## Net spin moment per atom and formation energy calculated for crystals of four elements

We report here the net spin moment per atom and formation energy of 11 crystals of four elements, as calculated at the PBEsol level in VASP. The mean atomic mass is not a calculated quantity but follows directly from the chemical formula.

```
crystal      structure  net moment per atom (μB)  mean atomic mass (u)  formation energy (eV/atom)
Ca2YRuO6          C2/m                      0.30                 36.61                      -2.542
TiNbV2O8          Immm                      0.25                 30.89                      -2.694
ZrCuMoO6        P4_2nm                      0.11                 38.52                      -2.115
TaFePb2O6         Pmna                      0.39                 74.72                      -1.838
Sr2VSbO6          Amm2                      0.07                 44.39                      -2.367
Ti2TaCrC2     P6_3/mmc                      0.36                 58.78                      -0.462
Ca4CoNiO6         C2/m                      0.16                 31.16                      -2.351
Rb2OsBr3Cl3       Fmm2                      0.22                 78.58                      -1.136
Fe3CoNi5Pt3       Pmm2                      1.20                 92.10                      -0.149
FeCu2SiTe4        Fmm2                      0.00                 90.18                       0.026
Ti2TaNbO8         C222                      0.11                 41.47                      -2.912
```

We find no evident correlation between the net spin moment per atom and the formation energy across these crystals. At 1.20 μB, the net spin moment per atom of Fe3CoNi5Pt3 is the largest in the set. The smallest value, 0.00 μB, belongs to FeCu2SiTe4.